We calculated the formation energy, lattice parameter a and density of 15 crystals of space group Cmmm that contain carbon with r2SCAN, using the unnamed code, and collect the results here.

| crystal | formation energy (eV/atom) | a (Å) | density (g/cm³) |
|---|---|---|---|
| Hf3CN2 | -1.6943 | 4.5670 | 13.4 |
| Ta3VC4 | -0.6783 | 6.2086 | 12.5 |
| TiTa3C4 | -0.8599 | 6.2618 | 12.2 |
| Hf2TiC3 | -1.0575 | 4.5552 | 10.4 |
| Zr2Hf2CN3 | -1.7615 | 6.4898 | 10.2 |
| Zr3TaC4 | -1.0199 | 6.5706 | 8.4 |
| ThYNi4B4C2 | -0.5529 | 5.1073 | 7.7 |
| Zr4CN3 | -1.7635 | 6.5349 | 7.1 |
| Zr3NbC4 | -0.9907 | 6.5789 | 6.9 |
| Zr3VC4 | -0.8344 | 6.4826 | 6.4 |
| Ti6CN5 | -1.8208 | 4.2421 | 5.3 |
| Si2SnCO8 | -1.5117 | 6.0272 | 4.9 |
| SrMgC4 | 0.0823 | 5.5866 | 2.6 |
| CaMgC4 | 0.0414 | 5.5341 | 2.1 |
| MgBeC4 | 0.4725 | 4.7215 | 2.0 |

Sorting the crystals by density does not put them in any recognizable order of lattice parameter a. Of all the crystals listed, Zr3NbC4 has the largest lattice parameter a (6.5789 Å) and Ti6CN5 the smallest (4.2421 Å). A similar density does not mean a similar lattice parameter a. For Hf2TiC3 and Zr2Hf2CN3 the density is 10.4 g/cm³ and 10.2 g/cm³, but the lattice parameter a is 4.5552 Å and 6.4898 Å.